For 13 crystals of two elements, minimum direct gaps as calculated with rev-vdW-DF2 using VASP. Before these calculations, all structures were relaxed with r2SCAN. The mean atomic mass is not a calculated result. It follows from the formula.

```
crystal    structure  mean atomic mass (u)  minimum direct gap (eV)
RhP2          P2_1/c                    55                    0.746
ZnS        NiAs type                    49                    1.608
SiGe              Cm                    50                    1.002
Si4Ge          I-4m2                    37                    0.513
Ta2O5         I4/mmm                    63                    1.685
SbO2            C2/c                    51                    2.366
SiTe2          I-42d                    94                    1.493
ZnS      zinc blende                    49                    2.048
Si4Sn          I-4m2                    46                    0.215
ZnS           P6_3mc                    49                    2.058
BaCl2           Pnma                    69                    4.963
CsSb      P2_12_12_1                   127                    0.522
SiGe3           P3m1                    61                    0.146
```

Minimum direct gap ranges from 0.146 eV for SiGe3 to 4.963 eV for BaCl2. Here, knowing mean atomic mass says little about minimum direct gap. For the 5 crystals that contain silicon, the mean minimum direct gap is 0.674 eV, compared with 2.000 eV for the rest.